**Overview of elastic constant C44, shear modulus and elastic constant C11 for crystals that contain palladium**

Here we collect 12 crystals that contain palladium and their elastic constant C44, shear modulus and elastic constant C11. Every value was calculated with SevenNet-l3i5, using SevenNet 0.13.0.

| crystal | C44 (GPa) | shear modulus (GPa) | C11 (GPa) |
|---|---|---|---|
| Mn3Pd (Cu3Au type) | 83.5 | 64.84 | 361.88 |
| AgAu2Pd (P-6m2) | 25.7 | 28.99 | 179.70 |
| LiPd (WC type) | 18.5 | 26.59 | 136.95 |
| MgPd (CsCl type) | 36.8 | 12.24 | 98.56 |
| CaZrPd2Sn2 (R3m) | 21.8 | 22.84 | 115.83 |
| VPd3 (Cu3Au type) | 90.2 | 66.15 | 234.00 |
| Fe3Pd2 (P4/mmm) | 59.0 | 49.83 | 265.03 |
| Ag2Pd7 (P-31m) | 38.2 | 45.59 | 231.30 |
| Mn2AgPdAs2 (P-4m2) | 4.7 | 11.61 | 117.29 |
| CoNi6Pd (P4/mmm) | 99.2 | 74.32 | 281.23 |
| Co3Ni2Pd5 (P3m1) | 50.5 | 61.15 | 269.66 |
| PdIrGe (P-62m) | 36.4 | 32.73 | 233.73 |

Of all crystals in the table, Mn3Pd has the highest elastic constant C11 (361.88 GPa) and MgPd the lowest elastic constant C11 (98.56 GPa). There is a rough trend that the elastic constant C11 is higher where the shear modulus is higher. VPd3 and Co3Ni2Pd5 go the other way. Although the shear modulus of VPd3 (66.15 GPa) is higher than that of Co3Ni2Pd5 (61.15 GPa), the elastic constant C11 of VPd3 (234.00 GPa) is lower than that of Co3Ni2Pd5 (269.66 GPa).